## Data set: point defects in crystals that contain tin and their distance to the site's neighbours and change in volume per atom

We consider 8 point defects in crystals that contain tin. For each of them, distance to the site's neighbours and change in volume per atom were calculated with PBE, using VASP 6.6.1.

| crystal | crystal structure | defect | mean distance to neighbours (Å) | change in volume (%) |
|---|---|---|---|---|
| AuSn4 | Ccce | 25% Ag | 2.9405 | 0.352 |
| Ni2AuSn | P4/mmm | In-doped, cell of 32 atoms | 2.7981 | -0.084 |
| CaSnB2O6 | R-3 | Al-doped, cell of 40 atoms | 1.9573 | -2.035 |
| SiGeSn2O8 | Cmmm | Bi-doped, cell of 24 atoms | 2.1856 | 3.684 |
| PtSnSe4 | Imma | Fe-doped, cell of 24 atoms | 2.4558 | -1.339 |
| FeCu2SnS4 | Fmm2 | Ge-doped, cell of 32 atoms | 2.3361 | -1.644 |
| Au5Sn | R32 | 20% Cu | 2.9335 | -4.950 |
| Si4Ge7Sn3 | R3m | 4.76% C | 2.1774 | -2.860 |

Now we compare the distance to the site's neighbours with the change in volume per atom. In this table, no clear relation between them can be seen. The mean distance to the site's neighbours depends on the group. It is 2.8907 Å for the 3 crystals that contain gold. It is 2.2224 Å for those that do not.